### Formation energy and degree of spin polarisation near the Fermi level across crystals that contain nickel

The formation energy and degree of spin polarisation near the Fermi level in this table came from PBEsol calculations run in VASP 6.6.1, one for each of the 15 crystals that contain nickel.

| crystal | structure | formation energy (eV/atom) | degree of spin polarisation (%) |
|---|---|---|---|
| SmNiPtSi2 | I4mm | -0.854 | 79.7 |
| CoNi2Pd | F-43m | 0.169 | 75.1 |
| Ni4Pt | C2/m | -0.024 | 74.0 |
| Co2Ni2Pt | R-3m | 0.058 | 73.7 |
| Fe4Co3Ni | Im-3m | 0.012 | 71.9 |
| FeNi2Pt | Imma | -0.118 | 59.8 |
| Ca2MnNiO6 | P4/mmm | -1.975 | 56.8 |
| Mn3FeNi4 | P4/mmm | 0.054 | 48.4 |
| NiReBi | half-Heusler | 0.989 | 48.0 |
| Y2CoNiO6 | P4mm | -2.182 | 42.3 |
| Al3FeCo2Ni2 | I4mm | -0.480 | 23.4 |
| MnCoNi5Ir | Pmmm | 0.000 | 21.8 |
| Fe2Ni | Cmcm | 0.023 | 14.3 |
| NiPtRh2 | P3m1 | 0.057 | 7.7 |
| MnNi2Pt | R-3m | 0.044 | 1.8 |

Looking down the formation energy column, NiReBi came out on top with 0.989 eV/atom, while Y2CoNiO6 was at the other end with -2.182 eV/atom. We looked for a link between degree of spin polarisation near the Fermi level and formation energy and, for these crystals, did not find a clear one.